## Crystals that contain barium: effective electron mass and minimum direct gap

This table contains calculated values of effective electron mass and minimum direct gap for 6 crystals that contain barium. The calculations used mBJ and were carried out in VASP 6.6.1. Structures used in these calculations had been relaxed with r2SCAN.

```
crystal,structure,electron mass (mₑ),minimum direct gap (eV)
Ba3Ti2SnO9,P4/mmm,0.90,2.877
BaSn2PbO6,Amm2,0.30,3.406
Ba4Hf5PbO15,P4/mmm,0.96,4.641
BaCaSn2O6,Amm2,0.25,3.257
BaCaZrHfO6,I-4,1.32,4.995
BaSnF6,R-3,0.95,7.781
```

- Of all entries, BaSnF6 has the largest minimum direct gap, 7.781 eV, and Ba3Ti2SnO9 the smallest, 2.877 eV.
- The data show a tendency for a larger minimum direct gap to go with a larger effective electron mass.
- The tendency does not hold for BaSn2PbO6 compared with Ba3Ti2SnO9. Although the minimum direct gap of BaSn2PbO6 is larger (3.406 eV against 2.877 eV), its effective electron mass, 0.30 mₑ, is smaller than the 0.90 mₑ of Ba3Ti2SnO9.